We calculated the defect formation energy and maximum shift of a host atom of 14 point defects in crystals that contain lithium with SevenNet-l3i5+D3(BJ), using SevenNet. The results are given in the table.

```
crystal    crystal structure                                                                     defect  defect formation energy (eV)  max. shift of a host atom (Å)
Li3TaO4               Pmn2_1                                               Ta vacancy, cell of 31 atoms                        14.217                            1.6
NaLiNb2O6                 R3                          Li-on-Nb antisite (site 2 of 2), cell of 40 atoms                        10.851                            0.2
LiIO3                   P6_3                                                I vacancy, cell of 29 atoms                         6.231                            1.7
Cs2LiGaF6              P-3m1                                                F vacancy, cell of 29 atoms                         5.072                            0.2
LiAlO2                  R-3m                                               Li vacancy, cell of 63 atoms                         4.520                            0.1
LiMg6GaO8             P4/mmm                          Ga-on-Mg antisite (site 3 of 3), cell of 32 atoms                         3.794                            0.1
LiScS2                  P3m1                                 Li vacancy (3-fold site), cell of 35 atoms                         3.501                            0.2
Li2O            antifluorite                                               Li vacancy, cell of 47 atoms                         3.393                            0.2
NaLiY2Se4               C2/m                                               Li vacancy, cell of 31 atoms                         2.379                            0.1
CaLi2SiO4              I-42m                                        Ca-on-Li antisite, cell of 32 atoms                         2.171                            0.3
Li2AgCl3                Immm                                          Ag interstitial, cell of 31 atoms                         1.799                            0.8
LiSbTe2                P-3m1                                               Te vacancy, cell of 35 atoms                         1.460                            0.2
KLiAgI3                 Pmm2                                         K-on-Ag antisite, cell of 24 atoms                        -2.048                            0.5
LiPF6                    R-3  Li interstitial, +3% biaxial strain in the (0001) plane, cell of 33 atoms                        -2.474                            0.3
```

Of all entries, the Ta vacancy in Li3TaO4 has the highest defect formation energy (14.217 eV). The Li interstitial in LiPF6 has the lowest (-2.474 eV). In this set, the maximum shift of a host atom does not follow the defect formation energy in any clear way. The mean defect formation energy is 6.454 eV over the 7 crystals that contain oxygen and 1.384 eV over the remaining ones.

The defects carry no charge. Their energies refer to atoms exchanged with the pure elements.